Calculated volume per atom, density and c-axis lattice thermal conductivity at 300 K of crystals of space group R3m that contain tellurium

This table contains 9 crystals of space group R3m that contain tellurium. Their volume per atom, density and c-axis lattice thermal conductivity at 300 K were not taken from experiment but calculated with PET-MAD-S 1.6+D3(BJ) in UPET.

```
crystal      volume per atom (Å³)  density (g/cm³)  c-axis lattice thermal conductivity at 300 K (W/(m K))
ZnCd4Te3Se2                 30.68              5.7                                                    2.62
Cd4HgTe3Se2                 32.14              6.2                                                    0.85
Zn2CdHgTe4                  31.24              6.3                                                    1.01
WTeS                        21.26              8.9                                                    1.80
MgTe                        33.13              3.8                                                   10.52
MgCd4Te3Se2                 31.66              5.3                                                    2.56
Mg2Cd3Te5                   33.94              5.0                                                    3.31
Cd3Hg2Te5                   34.65              6.6                                                    1.04
Zn2Cd3Te5                   31.82              5.8                                                    2.91
```

Among the listed crystals, the c-axis lattice thermal conductivity at 300 K of MgTe is highest and that of Cd4HgTe3Se2 is lowest, with 10.52 W/(m K) and 0.85 W/(m K) respectively. A tendency is seen for the c-axis lattice thermal conductivity at 300 K to be lower where the density is higher. Against this tendency, the c-axis lattice thermal conductivity at 300 K of WTeS (1.80 W/(m K)) is higher than that of Cd4HgTe3Se2 (0.85 W/(m K)), even though the density of WTeS (8.9 g/cm³) is higher than that of Cd4HgTe3Se2 (6.2 g/cm³). The average c-axis lattice thermal conductivity at 300 K differs between the 3 crystals that contain magnesium (5.46 W/(m K)) and the rest of the table (1.71 W/(m K)).